For 11 point defects in crystals that contain germanium, the maximum gap near the Fermi level and maximum atomic spin moment were calculated with r2SCAN using the unnamed code. The results are collected in the following table. The atomic positions and cell parameters were fixed at the result of a preceding relaxation with PBEsol.

| crystal | crystal structure | defect | max. gap near the Fermi level (eV) | max. spin moment of an atom (μB) |
|---|---|---|---|---|
| ZrHfGe2O8 | I-4 | Ga-doped, cell of 24 atoms | 4.60 | 0.11 |
| SiGeO4 | C2 | Ga-doped, cell of 36 atoms | 4.39 | 0.19 |
| SiGe3O8 | C2 | B-doped, cell of 48 atoms | 3.82 | 0.24 |
| ZrHfTiGeO8 | I-4 | Nb-doped, cell of 48 atoms | 2.89 | 0.54 |
| Si2GeN4 | Pm | Si vacancy (site 2 of 4), cell of 41 atoms | 2.72 | 0.68 |
| Si2GeO6 | C2 | Sb-doped, cell of 36 atoms | 2.44 | 0.19 |
| Si3Ge3N8 | P-6 | Ge vacancy, cell of 41 atoms | 2.23 | 0.67 |
| GeO2 | P4_12_12 | F-doped, cell of 24 atoms | 2.00 | 0.14 |
| SiGe5N8 | Pm | Ge vacancy (site 5 of 5), cell of 27 atoms | 1.56 | 0.74 |
| GeBi2Te4 | – | Cd-doped, sheet, cell of 28 atoms | 1.03 | 0.08 |
| Ti2Pt2SiGe | P-4m2 | Pt-on-Ge antisite, −0.75% biaxial strain in the (001) plane, cell of 48 atoms | 0.53 | 0.19 |

The largest maximum atomic spin moment in the table belongs to the Ge vacancy in SiGe5N8 (0.74 μB), the smallest to Cd-doped GeBi2Te4 (0.08 μB). The maximum gap near the Fermi level and the maximum atomic spin moment do not appear to be related in any systematic way here. Averaged over the 3 crystals that contain nitrogen, the maximum atomic spin moment is 0.70 μB. For the others, the average is 0.21 μB.